**Computed density and volume per atom for crystals that contain fluorine**

This table gives calculated density and volume per atom for 18 crystals that contain fluorine. The calculations used PBE and were run in VASP. The mean atomic mass comes straight from the formula, not from the calculations.

```
crystal   structure  density (g/cm³)  mean atomic mass (u)  volume per atom (Å³)
TaAl2F       P6/mmm              5.2                  63.5                 20.08
Sn4F          Pm-3m              6.4                  98.8                 25.58
Al2ClF         Cmmm              2.4                  27.1                 18.56
Zr4F          I-43m              5.8                  76.8                 21.80
SiF            P4mm              2.9                  23.5                 13.28
Sc2F3         P-3m1              3.9                  29.4                 12.59
La3Si2F      P6/mmm              3.9                  82.0                 34.55
TaCl2F       P6_3mc              5.3                  67.7                 21.38
MnF            C2/c              3.9                  37.0                 15.63
HgPtSeF3       Immm              7.7                  88.6                 19.06
ZrTlF6        Fm-3m              3.9                  51.2                 21.87
ScF          P4/nmm              3.3                  32.0                 15.89
ZrBF         P4/nmm              5.5                  40.3                 12.11
Hf5F          P-43m             10.4                 151.9                 24.32
LuF4          Pm-3m              6.6                  50.2                 12.61
TiClF        P6_3mc              3.2                  34.1                 17.91
Sn2F3          R-3c              5.4                  58.9                 18.12
NaF            Pmma              2.7                  21.0                 12.85
```

Hf5F has the highest density in the table, at 10.4 g/cm³. Al2ClF has the lowest density, at 2.4 g/cm³. There is a clear tendency here. Where the mean atomic mass is higher, the density is usually higher too. La3Si2F and LuF4 are an exception. La3Si2F has a higher mean atomic mass than LuF4 (82.0 u and 50.2 u), but a lower density (3.9 g/cm³ and 6.6 g/cm³). La3Si2F has heavier atoms than LuF4, yet it is less dense. Its atoms just take up more space: 34.55 Å³ each for La3Si2F, 12.61 Å³ for LuF4.